This memo reports the maximum atomic spin moment, work function and density of states near the Fermi level of 10 films with (110) faces. All values were calculated with LDA using VASP. The calculations were performed on structures that had been relaxed beforehand with PBEsol.

| crystal | crystal structure | film | max. spin moment of an atom (μB) | work function (eV) | DOS within 0.2 eV of the Fermi level (states/eV per atom) |
|---|---|---|---|---|---|
| LaCeMg2(110) | Heusler | 5.4 Å | 0.60 | 3.59 | 3.46 |
| CoNi(110) | P4/mmm | 8.6 Å | 1.81 | 5.18 | 1.40 |
| Fe2NiPt(110) | Pmmm | 4.2 Å | 2.83 | 5.26 | 1.27 |
| FeRh(110) | CsCl type | 4.2 Å | 3.10 | 5.14 | 1.11 |
| AlFe(110) | CsCl type | 4.0 Å | 1.87 | 4.61 | 1.09 |
| LiTiFePt(110) | F-43m | 6.2 Å | 2.14 | 4.15 | 1.07 |
| MnAlCo2(110) | Heusler | 9.9 Å | 2.82 | 5.02 | 1.03 |
| AlCoCu(110) | half-Heusler | 7.7 Å | 1.56 | 4.72 | 0.95 |
| CoCuAg2(110) | P4mm | 7.7 Å | 1.64 | 4.77 | 0.86 |
| MnRh2Sn(110) | Heusler | 4.4 Å | 3.65 | 4.86 | 0.79 |

The density of states near the Fermi level ranges from 0.79 states/eV per atom for MnRh2Sn(110) to 3.46 states/eV per atom for LaCeMg2(110). Comparing maximum atomic spin moment with density of states near the Fermi level across the table does not reveal a consistent trend.